The table lists the electron affinity, minimum direct gap and ionisation energy of 12 films with (100) faces, which we calculate with PBE in GPAW. A relaxation with PBEsol precedes these calculations and fixes the structures.

| crystal | crystal structure | film | electron affinity (eV) | minimum direct gap (eV) | ionisation energy (eV) |
|---|---|---|---|---|---|
| HfO2(100) | Pca2_1 | 10.4 Å | 2.9 | 4.19 | 7.13 |
| Si2CN4(100) | Aea2 | 11.0 Å | 2.7 | 3.72 | 6.39 |
| ZrO2(100) | P4_2/nmc | 3.6 Å | 2.8 | 3.49 | 6.23 |
| HfTiO4(100) | Pmma | 7.8 Å | 4.3 | 2.87 | 6.73 |
| SiGeO4(100) | Cmmm | 12.1 Å | 5.2 | 2.82 | 8.02 |
| MgCdSe2(100) | Pmn2_1 | 8.5 Å | 3.9 | 2.06 | 6.01 |
| GaInO3(100) | C2/m | 6.4 Å | 4.9 | 1.99 | 6.84 |
| LaTaSi2O8(100) | I-4m2 | 3.4 Å | 4.8 | 1.85 | 6.67 |
| AlGa2P3(100) | Imm2 | 7.7 Å | 4.1 | 1.56 | 5.44 |
| GaInAs2(100) | Pmn2_1 | 8.3 Å | 3.7 | 1.15 | 4.85 |
| Si3GeSn2(100) | Imm2 | 6.2 Å, H-capped | 3.4 | 1.12 | 4.53 |
| MgHg2Te2S(100) | Imm2 | 8.9 Å | 4.6 | 0.70 | 5.27 |

The table places HfO2(100) at the top in minimum direct gap, with 4.19 eV, and MgHg2Te2S(100) at the bottom, with 0.70 eV. A higher ionisation energy tends to go with a larger minimum direct gap in this set.

An exception is GaInO3(100), whose ionisation energy of 6.84 eV is higher than that of ZrO2(100) (6.23 eV), while its minimum direct gap, 1.99 eV, is smaller than that of ZrO2(100), 3.49 eV. The comparison of SiGeO4(100) with Si2CN4(100) gives a further exception. With 8.02 eV against 6.39 eV, SiGeO4(100) has the higher ionisation energy, while its minimum direct gap of 2.82 eV is smaller than the 3.72 eV of Si2CN4(100). Splitting the table, we find a mean minimum direct gap of 2.87 eV for the 6 crystals that contain oxygen and of 1.72 eV for all others.